### Calculated mean nearest-neighbour distance and density of crystals of space group Fm-3m that contain bromine

The table lists the mean nearest-neighbour distance and density of 13 crystals of space group Fm-3m that contain bromine, calculated with MACE-MPA-0+D3(BJ) in MACE 0.3.16. The mean atomic mass is not a result of the calculations but follows directly from the chemical formula.

| crystal | mean nearest-neighbour distance (Å) | density (g/cm³) | mean atomic mass (u) |
|---|---|---|---|
| Cs3BiBr6 | 3.20 | 3.8 | 108.7 |
| Cs2LiLaBr6 | 2.98 | 4.2 | 89.1 |
| Cs3SbBr6 | 3.17 | 3.6 | 100.0 |
| Cs3ScBr6 | 3.04 | 3.6 | 92.3 |
| Rb2SnBr6 | 2.89 | 4.2 | 85.5 |
| K2SeBr6 | 2.84 | 3.6 | 70.7 |
| Rb2PdBr6 | 2.76 | 4.5 | 84.1 |
| Cs2SnPbBr6 | 3.17 | 4.4 | 107.1 |
| K2SnBr6 | 2.87 | 3.8 | 75.1 |
| K2CuBiBr6 | 2.88 | 4.3 | 83.0 |
| Cs3InBr6 | 3.07 | 3.8 | 99.3 |
| Rb2TeBr6 | 2.96 | 4.1 | 86.4 |
| Cs2SnBr6 | 2.91 | 4.4 | 96.0 |

Among these crystals, Cs3BiBr6 has the largest mean nearest-neighbour distance (3.20 Å) and Rb2PdBr6 the smallest mean nearest-neighbour distance (2.76 Å). Mean atomic mass and mean nearest-neighbour distance are positively correlated in this set: crystals whose mean atomic mass is higher mostly have a larger mean nearest-neighbour distance. The trend does not hold for Rb2PdBr6 and K2SnBr6. Although the mean atomic mass of Rb2PdBr6, 84.1 u, is higher than that of K2SnBr6, 75.1 u, the mean nearest-neighbour distance of Rb2PdBr6 (2.76 Å) is smaller than that of K2SnBr6 (2.87 Å). Down the group, the mean nearest-neighbour distance rises at each step: K2SnBr6 2.87 Å, Rb2SnBr6 2.89 Å, Cs2SnBr6 2.91 Å.